### Table of effective hole masses for crystals that contain magnesium

HLE17 calculations in VASP 6.6.1 supply the effective hole masses for the 7 crystals that contain magnesium of this table. Relaxation of the crystal structures was done first, with r2SCAN. The mean atomic mass is derived from the formula alone.

| crystal | structure | mean atomic mass (u) | hole mass (mₑ) |
|---|---|---|---|
| Ca2MgS3 | P-3m1 | 33 | 0.67 |
| Ca2MgSe3 | P-3m1 | 57 | 0.55 |
| Mg2GaCuSe4 | I-42m | 62 | 0.94 |
| MgZnHgS3 | P3m1 | 64 | 0.59 |
| Ca2MgTe3 | P-3m1 | 81 | 0.46 |
| Mg2ZnCd2Te5 | R3m | 98 | 0.39 |
| Mg2Cd2HgTe5 | R3m | 111 | 0.31 |

The largest effective hole mass is found for Mg2GaCuSe4 and the smallest for Mg2Cd2HgTe5, with 0.94 mₑ and 0.31 mₑ. Crystals with a higher mean atomic mass tend to have a smaller effective hole mass, though not in every case. Mg2GaCuSe4 has a higher mean atomic mass than Ca2MgS3 (62 u against 33 u). Its effective hole mass, at 0.94 mₑ, is nevertheless larger than the 0.67 mₑ of Ca2MgS3.